## Minimum optical phonon frequency and elastic constant C11 of crystals of space group P-4m2

The minimum optical phonon frequency and elastic constant C11 in this table were calculated for 12 crystals of space group P-4m2 with PET-OMAD-S. The calculations were run in UPET 0.3.1.

| crystal | min. optical phonon at Γ (cm⁻¹) | C11 (GPa) |
|---|---|---|
| TaGe2Pb | 14 | 66.0 |
| ZnCd2HgSe4 | 22 | 80.6 |
| LiIn3As2Se2 | 40 | 78.1 |
| TaSiGe2 | 43 | 85.4 |
| Cd2SeS | 44 | 81.7 |
| Zn4Se3S | 60 | 112.9 |
| Zn2TeS | 68 | 112.1 |
| GaInP2 | 71 | 124.2 |
| Si2GeSn | 77 | 120.3 |
| Si3Sn | 84 | 126.7 |
| Hf2ZnCuSi4 | 99 | 226.1 |
| Sc2ZnCuSi4 | 112 | 180.8 |

The minimum optical phonon frequency ranges from 14 cm⁻¹ for TaGe2Pb to 112 cm⁻¹ for Sc2ZnCuSi4. In general, the minimum optical phonon frequency tends to be higher where the elastic constant C11 is higher, though not in every case.

For ZnCd2HgSe4 (elastic constant C11 80.6 GPa, minimum optical phonon frequency 22 cm⁻¹) and LiIn3As2Se2 (elastic constant C11 78.1 GPa, minimum optical phonon frequency 40 cm⁻¹), the tendency fails: the higher elastic constant C11 belongs to ZnCd2HgSe4, yet its minimum optical phonon frequency is lower. Among the 5 crystals that contain silicon, the minimum optical phonon frequency averages 83 cm⁻¹, while the others average 46 cm⁻¹.